# Computed minimum direct gap, mean nearest-neighbour distance and density of crystals of three elements

The table below lists the minimum direct gap, mean nearest-neighbour distance and density of 9 crystals of three elements, all calculated with PBE in CP2K.

```
crystal     structure  minimum direct gap (eV)  mean nearest-neighbour distance (Å)  density (g/cm³)
CsLaCl4          R-3m                      4.8                                2.979            3.272
Ti3GeO8          Cmmm                      1.4                                1.945            4.524
Ba2SeS         P4/mmm                      2.0                                3.281            4.532
LiAgF2         Pmn2_1                      1.7                                1.995            4.647
WSiO5            I4mm                      1.8                                1.728            4.651
Cs2PtI6         Fm-3m                      0.6                                3.055            4.952
LaOF     half-Heusler                      5.2                                2.508            5.947
Mg3HgO4          Cmmm                      0.9                                2.181            6.180
TaRuSb   half-Heusler                      1.8                                2.689           11.203
```

The minimum direct gap ranged from 0.6 eV for Cs2PtI6 to 5.2 eV for LaOF, so these two crystals had the smallest and the largest minimum direct gap in the set. Within this set, knowing the minimum direct gap of a crystal said little about its density.

The volumes from PBE were probably slightly larger than measured ones, which made the densities slightly too low.